Calculated formation energy and volume per atom for crystals that contain gallium

Below are 13 crystals that contain gallium with their formation energy and volume per atom, all computed at the WC level using GPAW.

| crystal | structure | formation energy (eV/atom) | volume per atom (Å³) |
|---|---|---|---|
| GaCd3N | Pm-3m | 0.50 | 18.78 |
| AlGa | Cmcm | 0.12 | 18.35 |
| GaN | wurtzite | −0.51 | 11.83 |
| AlGaBiSb | P3m1 | −0.01 | 30.23 |
| Ga3P2N | P3m1 | −0.21 | 17.54 |
| GaCo | CsCl type | −0.31 | 11.68 |
| GaSn | wurtzite | 0.15 | 27.70 |
| AlGaPN | R3m | −0.48 | 15.34 |
| GaInO3 | P6_3/mmc | −1.77 | 11.75 |
| ScGaO3 | P6_3/mmc | −2.75 | 11.19 |
| YGaO3 | R-3c | −2.75 | 11.11 |
| GaP | zinc blende | −0.39 | 20.60 |
| GaAlN2 | R-3m | −0.73 | 8.98 |

On the whole, entries whose volume per atom is larger also show a higher formation energy. AlGaBiSb runs against this trend: its volume per atom is larger than that of GaCd3N (30.23 Å³ against 18.78 Å³), yet its formation energy, at −0.01 eV/atom, is lower than the 0.50 eV/atom of GaCd3N. A further case is GaN against GaCo. With 11.83 Å³, GaN has the larger volume per atom (against 11.68 Å³), but its formation energy is lower, at −0.51 eV/atom compared with −0.31 eV/atom. The volume per atom of GaCo is 11.68 Å³ and that of GaInO3 is 11.75 Å³, nearly equal, but the formation energies differ clearly, −0.31 eV/atom versus −1.77 eV/atom. Taken as a group, the 3 crystals that contain oxygen have a mean formation energy of −2.42 eV/atom, while the others have one of −0.19 eV/atom.